VASP 6.6.1 calculations with LDA gave the minimum direct gap and density of the 10 crystals of two elements tabulated below.

```
crystal	structure	minimum direct gap (eV)	density (g/cm³)
Li2S	antifluorite	4.4	1.8
WSe2	P6_3mc	1.7	9.5
KH	rock salt	3.0	1.6
CdI2	P3m1	2.3	6.1
HfO2	P4_2/nmc	4.6	11.1
BN	NiAs type	5.4	3.9
SiGe9	Imm2	0.3	5.1
Rb2Te	antifluorite	2.1	3.5
Si3Ge	P3m1	0.6	3.2
MoN2	P-6m2	1.3	7.5
```

Of these crystals, BN has the largest minimum direct gap, at 5.4 eV, and SiGe9 the smallest minimum direct gap, at 0.3 eV. The density and the minimum direct gap show no clear relation in this table.